Table of densities of states near the Fermi level for crystals of space group I4/mcm

The densities of states near the Fermi level reported here for 12 crystals of space group I4/mcm are calculated values. I obtained them with PBEsol, as implemented in VASP, and list them in the table. For the geometries, I used structures relaxed beforehand with a different method, PBE. The mean atomic mass column requires no calculation, as it is determined by the formula of each crystal.

| crystal | mean atomic mass (u) | DOS within 0.2 eV of the Fermi level (states/eV per atom) |
|---|---|---|
| Al2Pt | 83.01 | 0.382 |
| Zr2Ni | 80.38 | 1.087 |
| Zr2Si | 70.18 | 0.548 |
| CsAgF3 | 59.55 | 0.219 |
| Ni2B | 42.73 | 0.630 |
| Al2Cu | 39.17 | 0.349 |
| Zr2Ga | 84.06 | 0.993 |
| Zr2Al | 69.81 | 1.146 |
| RhPb2 | 172.44 | 0.567 |
| Pd2B | 74.55 | 0.399 |
| SrRuO3 | 47.34 | 0.506 |
| In2Ag | 112.50 | 0.375 |

In this table I find no clear relation between the mean atomic mass and the density of states near the Fermi level. Of the crystals in the table, 4 contain zirconium. Their density of states near the Fermi level averages 0.944 states/eV per atom, against 0.428 states/eV per atom for all others.